Computed minimum direct gaps: crystals that contain zirconium

The table lists minimum direct gaps for 8 crystals that contain zirconium, calculated with PBEsol in FLEUR MaX-R8.1. Prior to these runs, each structure was relaxed with PBE. The mean atomic mass is taken from the formula rather than computed.

```json
[
  {"crystal": "ZrHfSe4", "structure": "Pmmn", "mean atomic mass (u)": 97.60, "minimum direct gap (eV)": 0.2},
  {"crystal": "ZrCoSb", "structure": "half-Heusler", "mean atomic mass (u)": 90.64, "minimum direct gap (eV)": 1.7},
  {"crystal": "ZrCdSeC", "structure": "P3m1", "mean atomic mass (u)": 73.65, "minimum direct gap (eV)": 1.1},
  {"crystal": "Ba2ZrS4", "structure": "I4/mmm", "mean atomic mass (u)": 70.59, "minimum direct gap (eV)": 0.7},
  {"crystal": "Ba3Zr2HfO9", "structure": "P4/mmm", "mean atomic mass (u)": 61.13, "minimum direct gap (eV)": 3.3},
  {"crystal": "SrZrO3", "structure": "cubic perovskite", "mean atomic mass (u)": 45.37, "minimum direct gap (eV)": 3.5},
  {"crystal": "NaLaZr2O6", "structure": "Fm-3m", "mean atomic mass (u)": 44.03, "minimum direct gap (eV)": 2.5},
  {"crystal": "CaZr2SnO6", "structure": "P4/mmm", "mean atomic mass (u)": 43.72, "minimum direct gap (eV)": 2.6}
]
```

Of all entries, SrZrO3 has the largest minimum direct gap, at 3.5 eV, and ZrHfSe4 the smallest, at 0.2 eV. Crystals whose minimum direct gap is larger tend to have a lower mean atomic mass. Compared with Ba2ZrS4, ZrCoSb has a larger minimum direct gap (1.7 eV, 0.7 eV) and still a higher mean atomic mass (90.64 u, 70.59 u).

Calculations of this kind do not show whether all of these crystals can be made, and some exist only on paper.